For 9 crystals of space group P4/mmm, the mean nearest-neighbour distance, formation energy and minimum optical phonon frequency were calculated with MACE-MPA-0 using MACE. The results are given below. The mean atomic mass is derived from the formula of each crystal and is not a calculated quantity.

```
crystal    mean nearest-neighbour distance (Å)  formation energy (eV/atom)  min. optical phonon at Γ (cm⁻¹)  mean atomic mass (u)
Fe6NiCu                                 2.4876                      0.0795                            127.9                    57
CoIrSi4                                 2.3575                     -0.4848                            124.8                    61
Al3Cu                                   2.6713                     -0.0904                             86.4                    36
Ba3ZnP2Te                               2.8665                     -1.0922                             38.3                    95
BaZr2PbS6                               2.7102                     -1.3248                            -92.5                    72
Na2NbSbO6                               2.1516                     -2.1097                           -108.8                    36
Ca2HfTiO6                               2.1222                     -3.3006                           -184.1                    40
LaLu2YO6                                2.2704                     -3.2261                           -224.7                    67
TaSn2BiO6                               2.2323                     -1.5779                           -247.1                    72
```

Crystals with a higher formation energy tend to have a higher minimum optical phonon frequency. The tendency does not hold for TaSn2BiO6 and Ca2HfTiO6. The formation energy of TaSn2BiO6 is higher, -1.5779 eV/atom against -3.3006 eV/atom, but its minimum optical phonon frequency, -247.1 cm⁻¹, is lower than that of Ca2HfTiO6, -184.1 cm⁻¹. A negative frequency in the phonon table stands for an imaginary mode and shows that the structure cannot be regarded as stable in this form.